Here we turn to 8 crystals of three elements. Their Young's modulus, Debye temperature and elastic constant C12, as listed in the table, come from calculations with PET-MAD-S 1.6+D3(BJ) performed in UPET 0.3.1.

```
crystal          structure  Young's modulus (GPa)  elastic Debye temperature (K)  C12 (GPa)
YSc4N5                I4/m                 368.34                          827.4         80
Al5GaN6               P31m                 309.08                          862.7        125
MgGeN2                P3m1                 210.98                          636.3         91
AlGa2P3               P3m1                 122.80                          450.5         49
Zn7Se2S5             I-4m2                  85.90                          328.2         34
RbCaF3    cubic perovskite                  70.62                          359.5         22
Mg3SbP                P3m1                  41.61                          253.2         54
Hg3SeS2               P3m1                  33.65                          141.0         49
```

At the upper end of the Young's modulus values stands YSc4N5 with 368.34 GPa. The lower end is held by Hg3SeS2, with 33.65 GPa. A higher Debye temperature generally goes along with a higher Young's modulus in this table. The tendency is not without exceptions. Thus Al5GaN6 has a higher Debye temperature than YSc4N5 (862.7 K against 827.4 K), yet its Young's modulus is lower: 309.08 GPa compared with 368.34 GPa. Averaged over the 3 crystals that contain nitrogen, the Young's modulus is 296.13 GPa, whereas the others average 70.92 GPa.